Elastic constant C44 and longitudinal speed of sound across crystals with the zinc-blende structure

The table below lists the elastic constant C44 and longitudinal speed of sound of 12 crystals with the zinc-blende structure, all calculated with PET-OMAD-S in UPET 0.3.1.

```
crystal  C44 (GPa)  longitudinal speed of sound (km/s)
GaN         139.56                               7.159
BSb          87.78                               5.600
NbC          69.91                               6.668
TiC          65.57                               7.704
ZnO          60.27                               5.824
GaP          58.75                               5.773
SiGe         58.12                               5.922
ZnS          47.03                               5.341
ZnSe         38.65                               4.311
ZnTe         31.90                               3.750
CuS          26.31                               4.902
CuI          22.56                               3.398
```

Looking at the longitudinal speed of sound, the values span from 3.398 km/s for CuI to 7.704 km/s for TiC. As a rule of thumb for this table, a higher longitudinal speed of sound goes along with a higher elastic constant C44, though not in every case. SiGe and BSb break the pattern: SiGe has the higher longitudinal speed of sound of the two (5.922 km/s versus 5.600 km/s), and still its elastic constant C44 (58.12 GPa) is lower than that of BSb (87.78 GPa). The series ZnO 5.824 km/s, ZnS 5.341 km/s, ZnSe 4.311 km/s, ZnTe 3.750 km/s replaces one element by the next heavier one in its group, and the longitudinal speed of sound decreases each time.